**Cadmium-doped crystals: substitution energy, change in volume per atom and distance to the site's neighbours**

The substitution energy, change in volume per atom and distance to the site's neighbours below are computed values. We got them with LDA in GPAW, for 6 cadmium-doped crystals.

| crystal | crystal structure | defect | substitution energy (eV) | change in volume (%) | mean distance to neighbours (Å) |
|---|---|---|---|---|---|
| Li5InTl | R3m | Cd-doped, cell of 28 atoms | 0.4 | −0.25 | 2.992 |
| Li2AgSn | Heusler | Cd-doped, cell of 32 atoms | 0.2 | −0.33 | 2.726 |
| AlIn5As6 | P3m1 | Cd-doped, cell of 36 atoms | 0.7 | −0.43 | 2.567 |
| GaCuSe2 | I-42d | Cd-doped, cell of 32 atoms | 0.6 | 0.97 | 2.558 |
| GaP | R3m | Cd-doped, +1.6% biaxial strain in the (111) plane, cell of 32 atoms | 1.2 | 0.36 | 2.491 |
| NaBiF4 | R-3m | Cd-doped, cell of 24 atoms | 2.5 | −3.96 | 2.335 |

For the distance to the site's neighbours, the two ends are Cd-doped Li5InTl at 2.992 Å and Cd-doped NaBiF4 at 2.335 Å. Put the distance to the site's neighbours next to the substitution energy. Mostly, when one goes up, the other goes down. But look at Cd-doped Li5InTl and Cd-doped Li2AgSn. Cd-doped Li5InTl has the larger distance to the site's neighbours, 2.992 Å against 2.726 Å. Yet its substitution energy is higher: 0.4 eV against 0.2 eV. A note on the defects. They are neutral. The energies refer to exchange of atoms with the pure elements.